The following table gives calculated values for the mean nearest-neighbour distance and maximum atomic spin moment of 12 crystals of space group P2/m. All values come from PBEsol calculations performed in Quantum ESPRESSO.

| crystal | mean nearest-neighbour distance (Å) | max. spin moment of an atom (μB) |
|---|---|---|
| MnCr3Te4 | 2.77 | 3.736 |
| CoPd2Pt | 2.69 | 2.112 |
| FeNiPd2 | 2.61 | 3.082 |
| CoNiPdPt | 2.59 | 2.023 |
| MnCr3Se4 | 2.57 | 3.708 |
| FeCoNiPt | 2.54 | 2.901 |
| FeCoNiPd | 2.53 | 2.860 |
| MnFe3 | 2.39 | 2.184 |
| MnCr3S4 | 2.37 | 2.751 |
| Ti2NbVS8 | 2.36 | 0.806 |
| Li2TiCoO4 | 1.98 | 0.916 |
| NbV3O8 | 1.91 | 1.060 |

As a rule, those crystals whose maximum atomic spin moment is larger also have a mean nearest-neighbour distance that is larger. An exception is FeCoNiPt compared with CoPd2Pt. Its maximum atomic spin moment is larger: 2.901 μB versus 2.112 μB. Its mean nearest-neighbour distance is smaller: 2.54 Å versus 2.69 Å. The same irregularity appears in the comparison of FeCoNiPd with CoNiPdPt, where FeCoNiPd combines the larger maximum atomic spin moment (2.860 μB, against 2.023 μB) with a mean nearest-neighbour distance that is smaller (2.53 Å, against 2.59 Å). The maximum atomic spin moment ranges from 0.806 μB for Ti2NbVS8 to 3.736 μB for MnCr3Te4. The 3 crystals that contain chromium have a mean maximum atomic spin moment of 3.398 μB, compared with 1.994 μB for the others. Replacing one element by its heavier congeners gives MnCr3S4 2.751 μB, MnCr3Se4 3.708 μB, MnCr3Te4 3.736 μB, and the maximum atomic spin moment increases each time.